# Calculated maximum atomic spin moment and gap between filled and empty levels of point defects in crystals that contain oxygen

The following table covers 13 point defects in crystals that contain oxygen. The maximum atomic spin moment and gap between filled and empty levels given there were calculated in GPAW with HSE06@PBE. For the structures themselves, I relied on an earlier relaxation with r2SCAN.

```
crystal    crystal structure                                      defect  max. spin moment of an atom (μB)  gap between filled and empty levels (eV)
Ga2O3                   Ia-3  Ga vacancy (site 1 of 2), cell of 39 atoms                             0.367                                     1.145
Na4SeSO8                F222           Na interstitial, cell of 29 atoms                             0.200                                     2.162
Si2GeSnO8                 Pm                                     6.25% N                             0.293                                     2.752
SiO2                      C2                                     12.5% N                             0.286                                     2.566
CaH2CClO3               C2/m                  La-doped, cell of 32 atoms                             0.092                                     1.302
GeSn3O8                 Pmmm                   N-doped, cell of 24 atoms                             0.303                                     2.605
Ta2O5                   C2/c                Ta vacancy, cell of 27 atoms                             0.277                                     2.996
PbSb2S3O3                 Cm                Sb vacancy, cell of 26 atoms                             0.240                                     1.107
Rb3NbO8                I-42m                   N-doped, cell of 24 atoms                             0.249                                     3.232
SiGe3O8                   C2                  Sb-doped, cell of 24 atoms                             0.187                                     1.621
B3BiO6                    C2   B vacancy (4-fold site), cell of 29 atoms                             0.464                                     1.548
SbAsO4                     –            N-doped, sheet, cell of 24 atoms                             0.295                                     2.598
InBO3                   R-3c                 B vacancy, cell of 39 atoms                             0.545                                     1.714
```

Across these crystals, the maximum atomic spin moment and the gap between filled and empty levels vary without any clear relation to each other. In the table, N-doped Rb3NbO8 has the largest gap between filled and empty levels and the Sb vacancy in PbSb2S3O3 the smallest gap between filled and empty levels, with values of 3.232 eV and 1.107 eV respectively.